For 10 crystals of space group P2_13, we calculated the Debye temperature, Young's modulus and elastic constant C11 with PET-OMAD-S, using UPET 0.3.1, and gathered the results in the table. Unlike the other properties, the mean atomic mass needs no calculation beyond simple arithmetic, since it comes straight from the formula.

\begin{tabular}{lrrrr}
\hline
crystal & elastic Debye temperature (K) & Young's modulus (GPa) & mean atomic mass (u) & C11 (GPa) \\
\hline
AlCo & 522 & 202 & 43.0 & 294.5 \\
IrSbS & 361 & 218 & 115.3 & 290.6 \\
AlRu & 439 & 204 & 64.0 & 289.8 \\
IrSbSe & 323 & 193 & 131.0 & 261.8 \\
AlPd & 401 & 173 & 66.7 & 247.6 \\
IrSbTe & 308 & 190 & 147.2 & 242.8 \\
HfSO & 354 & 152 & 75.5 & 213.5 \\
NiBiSe & 258 & 112 & 115.5 & 159.2 \\
SnSO & 287 & 74 & 55.6 & 146.1 \\
Na3PSe3 & 204 & 27 & 48.1 & 32.8 \\
\hline
\end{tabular}

AlCo has the highest Debye temperature in the table, at 522 K, and Na3PSe3 the lowest, at 204 K. Here elastic constant C11 and Debye temperature go hand in hand. Where the elastic constant C11 is higher, the Debye temperature is usually higher too. Not every crystal fits. IrSbS has an elastic constant C11 of 290.6 GPa and AlRu one of 289.8 GPa, so the elastic constant C11 of IrSbS is higher. Yet the Debye temperature of IrSbS is lower: 361 K against 439 K. Among the 3 crystals that contain aluminium, the mean Debye temperature is 454 K. The remaining crystals average 299 K.